Computed maximum zone-centre phonon frequency without LO shift, minimum optical phonon frequency and elastic constant C13 of selected crystals of space group I4/mmm that contain carbon

For 16 crystals of space group I4/mmm that contain carbon, the table reports the maximum zone-centre phonon frequency without LO shift, minimum optical phonon frequency and elastic constant C13, computed at the PET-OMat-S level in UPET 0.3.1.

| crystal | max. phonon at Γ, no LO shift (cm⁻¹) | min. optical phonon at Γ (cm⁻¹) | C13 (GPa) |
|---|---|---|---|
| NbW4C5 | 645.06 | 38.9 | 207.48 |
| Ti2NbCN2 | 615.59 | 158.0 | 137.79 |
| Nb2W2C3 | 697.74 | 101.6 | 128.07 |
| NbV4C5 | 681.23 | 139.3 | 123.32 |
| Zr2HfCN2 | 560.86 | 151.8 | 110.98 |
| Nb3CN2 | 658.70 | 123.8 | 109.91 |
| Hf5C2N3 | 603.94 | 87.1 | 108.34 |
| Hf2TiC3 | 700.11 | 128.8 | 106.71 |
| Hf2VC3 | 745.26 | 134.4 | 104.29 |
| LaYB8C4 | 1360.35 | -123.1 | 85.76 |
| LaCeB8C4 | 1327.73 | -110.9 | 83.86 |
| YGa2Ni2C | 714.40 | 86.6 | 81.14 |
| YAg2B2C | 1455.20 | 28.8 | 80.45 |
| Hf4As4C | 348.08 | 21.1 | 56.34 |
| Zr4As4C | 321.56 | 23.5 | 55.48 |
| ScFe5Sn2C2 | 672.65 | -58.5 | -14.49 |

As a tendency, the elastic constant C13 is higher for crystals whose minimum optical phonon frequency is higher. The tendency does not hold for Hf2VC3 and NbW4C5. Although the minimum optical phonon frequency of Hf2VC3 is higher (134.4 cm⁻¹ compared with 38.9 cm⁻¹), its elastic constant C13, 104.29 GPa, is lower than that of NbW4C5, 207.48 GPa. Zr4As4C and LaYB8C4 also do not follow the tendency. The minimum optical phonon frequency of Zr4As4C is 23.5 cm⁻¹ and that of LaYB8C4 is -123.1 cm⁻¹, so Zr4As4C has the higher minimum optical phonon frequency. Its elastic constant C13, however, is 55.48 GPa, which is lower than the 85.76 GPa of LaYB8C4. NbW4C5 shows the highest elastic constant C13 in the set, 207.48 GPa, while ScFe5Sn2C2 shows the lowest, -14.49 GPa. A negative value in the phonon frequency column represents an imaginary frequency. Its presence shows that the structure is not stable in this form.